### Computed outward shift of the neighbours and maximum atomic spin moment for barium vacancies in crystals that contain oxygen

This table holds outward shift of the neighbours and maximum atomic spin moment for 13 barium vacancies in crystals that contain oxygen. The calculations used PBEsol as implemented in VASP.

| crystal | crystal structure | defect | mean outward shift of neighbours (Å) | max. spin moment of an atom (μB) |
|---|---|---|---|---|
| Ba2SrP2O8 | R-3m | Ba vacancy, cell of 25 atoms | 0.03 | 0.26 |
| Ba4Ta2O9 | P6_3/m | Ba vacancy (site 3 of 3), cell of 29 atoms | -0.06 | 0.19 |
| Ba3Zr2O7 | I4/mmm | Ba vacancy (9-fold site), cell of 23 atoms | 0.06 | 0.27 |
| Ba2SO | R-3m | Ba vacancy, cell of 27 atoms | 0.30 | 0.18 |
| BaSrTiO4 | I4mm | Ba vacancy, cell of 34 atoms | 0.09 | 0.14 |
| Ba2H3NO6 | P-62m | Ba vacancy, cell of 23 atoms | -0.18 | 0.23 |
| Ba2TiMnO6 | Fm-3m | Ba vacancy, cell of 29 atoms | 0.02 | 2.23 |
| BaCoO3 | P6_3/mmc | Ba vacancy, cell of 29 atoms | 0.05 | 0.95 |
| Ba3TiMoO8 | R3m | Ba vacancy (6-fold site), cell of 25 atoms | 0.13 | 0.47 |
| BaO2 | Immm | Ba vacancy, −1.6% biaxial strain in the (100) plane, cell of 23 atoms | 0.17 | 0.16 |
| Ba2CaWO6 | I4/m | Ba vacancy, cell of 29 atoms | 0.09 | 0.26 |
| BaLaAlO4 | I4mm | Ba vacancy, cell of 34 atoms | 0.07 | 0.17 |
| Ba3Mn2O8 | R-3m | Ba vacancy (6-fold site), cell of 25 atoms | 0.11 | 1.48 |

In this set, the maximum atomic spin moment does not follow the outward shift of the neighbours in any clear way. Of all crystals here, the Ba vacancy in Ba2TiMnO6 has the largest maximum atomic spin moment (2.23 μB) and the Ba vacancy in BaSrTiO4 the smallest maximum atomic spin moment (0.14 μB).